Listed below are 12 elemental crystals together with their mean nearest-neighbour distance and shear modulus. These values were obtained from CHGNet 0.3.0 calculations in the chgnet package.

| crystal | mean nearest-neighbour distance (Å) | shear modulus (GPa) |
|---|---|---|
| Zr (fcc) | 3.2113 | 8.4 |
| Y (fcc) | 3.5976 | 8.5 |
| Zr (hcp) | 3.2117 | 9.3 |
| Al (P6_3/mmc) | 2.8375 | 11.1 |
| Si (R-3) | 2.3391 | 11.7 |
| Al (hcp) | 2.8270 | 11.8 |
| Se (Pm-3m) | 2.7944 | 11.9 |
| Si (I4/mmm) | 2.3697 | 21.2 |
| Pt (hcp) | 2.8065 | 23.7 |
| Pt (R-3m) | 2.8074 | 24.7 |
| Si (diamond) | 2.3647 | 42.0 |
| V (bcc) | 2.5949 | 47.0 |

At 47.0 GPa, the shear modulus of V is the highest in this set. That of Zr (fcc), at 8.4 GPa, is the lowest. As a rule, though not without exceptions, the crystals with the higher shear modulus are those with the smaller mean nearest-neighbour distance. The tendency is not followed by Pt (R-3m) and Si (R-3). Here Pt (R-3m) has the higher shear modulus, 24.7 GPa compared with 11.7 GPa, while its mean nearest-neighbour distance of 2.8074 Å is larger than the value of 2.3391 Å for Si (R-3).